# Table of formation energy and mean nearest-neighbour distance for crystals of space group Pm-3m

The following table gathers 14 crystals of space group Pm-3m, together with their formation energy and mean nearest-neighbour distance as calculated at the r2SCAN level in VASP 6.6.1.

```
crystal    formation energy (eV/atom)  mean nearest-neighbour distance (Å)
CdPb3S4                        -0.629                                 2.93
Ca3ZnSe4                       -1.787                                 2.91
Li12BiSb3                      -0.726                                 2.83
Li4IBr3                        -1.738                                 2.81
Mg4Se3S                        -1.500                                 2.70
Al4TeS3                        -0.366                                 2.69
LaAl6                           0.485                                 2.68
LaGa6                           0.188                                 2.55
Al4AsP3                        -0.334                                 2.55
Ti3AlSi                         0.110                                 2.48
NiPt3Si8                       -0.387                                 2.40
BaMg3O4                        -2.255                                 2.38
Mg3GaN                         -0.480                                 2.30
LaB6                           -0.631                                 1.86
```

A plot of the formation energy against the mean nearest-neighbour distance would show the points scattered without a clear trend. The formation energy is highest for LaAl6, at 0.485 eV/atom, and lowest for BaMg3O4, at -2.255 eV/atom. In mean nearest-neighbour distance, CdPb3S4 and Ca3ZnSe4 hardly differ (2.93 Å against 2.91 Å). In formation energy, however, they do: -0.629 eV/atom for CdPb3S4, -1.787 eV/atom for Ca3ZnSe4. The 4 crystals that contain aluminium have a mean formation energy of -0.026 eV/atom, while the others average -0.994 eV/atom.